**Computed extinction coefficient at 193 nm and volume per atom for crystals of space group Pm-3m**

The table below lists the extinction coefficient at 193 nm and volume per atom of 6 crystals of space group Pm-3m, all calculated with r2SCAN in VASP.

| crystal | extinction coefficient at 193 nm | volume per atom (Å³) |
|---|---|---|
| Al8Pt5Ru3 | 1.383 | 13.8 |
| Al8Pt3Ru5 | 1.431 | 13.4 |
| Lu3AlN | 1.591 | 19.7 |
| Zn3PbSe4 | 1.933 | 21.6 |
| Mg4Se3O | 1.976 | 18.0 |
| Lu3ScSb4 | 2.001 | 27.4 |

Of all entries, Lu3ScSb4 has the largest volume per atom at 27.4 Å³, and Al8Pt3Ru5 has the smallest volume per atom at 13.4 Å³. Crystals with a higher extinction coefficient at 193 nm tend to have a larger volume per atom as well, though there are exceptions. Counterexample: Al8Pt3Ru5, extinction coefficient at 193 nm 1.431, volume per atom 13.4 Å³, against Al8Pt5Ru3, extinction coefficient at 193 nm 1.383, volume per atom 13.8 Å³. The extinction coefficient at 193 nm is higher for Al8Pt3Ru5, the volume per atom smaller. A mean volume per atom of 15.6 Å³ applies to the 3 crystals that contain aluminium, against 22.3 Å³ for all other entries.